I ran HSE06 calculations in VASP for 8 films with (110) faces, and the table collects the resulting electron affinity and band gap. The structures themselves come from an earlier relaxation with LDA.

| crystal | crystal structure | film | electron affinity (eV) | band gap (eV) |
|---|---|---|---|---|
| ZnSe(110) | zinc blende | 7.9 Å | 3.123 | 3.1 |
| BeSe(110) | zinc blende | 9.0 Å | 3.515 | 3.0 |
| ScAlN2(110) | P4/mmm | 12.8 Å | 1.829 | 2.3 |
| ZnTe(110) | zinc blende | 6.4 Å | 3.511 | 2.1 |
| CdO(110) | zinc blende | 14.2 Å | 5.233 | 1.3 |
| AlP(110) | zinc blende | 5.8 Å | 4.999 | 1.1 |
| GaAs(110) | Pa-3 | 12.2 Å | 4.158 | 0.8 |
| CuAsN2(110) | I-42d | 9.6 Å | 5.298 | 0.5 |

The band gap and the electron affinity largely move against each other: the larger the one, the smaller the other, as a rule. The rule does not hold for CdO(110) compared with GaAs(110). Its band gap is larger (1.3 eV versus 0.8 eV), but its electron affinity is larger (5.233 eV versus 4.158 eV). The electron affinities range from 1.829 eV for ScAlN2(110) up to 5.298 eV for CuAsN2(110).